# Crystals of three elements and their minimum direct gap and reflectance at 589 nm

For 9 crystals of three elements, minimum direct gap and reflectance at 589 nm were calculated with VASP at the r2SCAN+rVV10 level, and the results are collected below.

```
crystal         structure  minimum direct gap (eV)  reflectance at 589 nm (%)
NaCdF3   cubic perovskite                     5.21                        3.1
RbCdF3   cubic perovskite                     5.56                        4.2
SiPb5O8               P-1                     2.66                       21.1
SnPb5O8               P-1                     2.99                       18.9
CsCdF3   cubic perovskite                     5.32                        5.3
KCdF3    cubic perovskite                     5.62                        3.7
CaAg2S2             P-3m1                     1.24                       21.9
Ga2PN                Amm2                     0.18                       28.8
Al2PN                Amm2                     0.65                       25.4
```

At 28.8 %, the reflectance at 589 nm of Ga2PN is the highest in the set, while NaCdF3 comes lowest with 3.1 %. With some exceptions, the crystals whose minimum direct gap is larger show a lower reflectance at 589 nm. The trend does not hold for RbCdF3 and NaCdF3. Although RbCdF3 has the larger minimum direct gap (5.56 eV against 5.21 eV), its reflectance at 589 nm is higher: 4.2 % against 3.1 %. With one element moving down its group, the reflectance at 589 nm rises throughout: NaCdF3 3.1 %, KCdF3 3.7 %, RbCdF3 4.2 %, CsCdF3 5.3 %. Of the crystals listed, 4 contain cadmium. Their mean reflectance at 589 nm is 4.1 %, while the remaining ones average 23.2 %.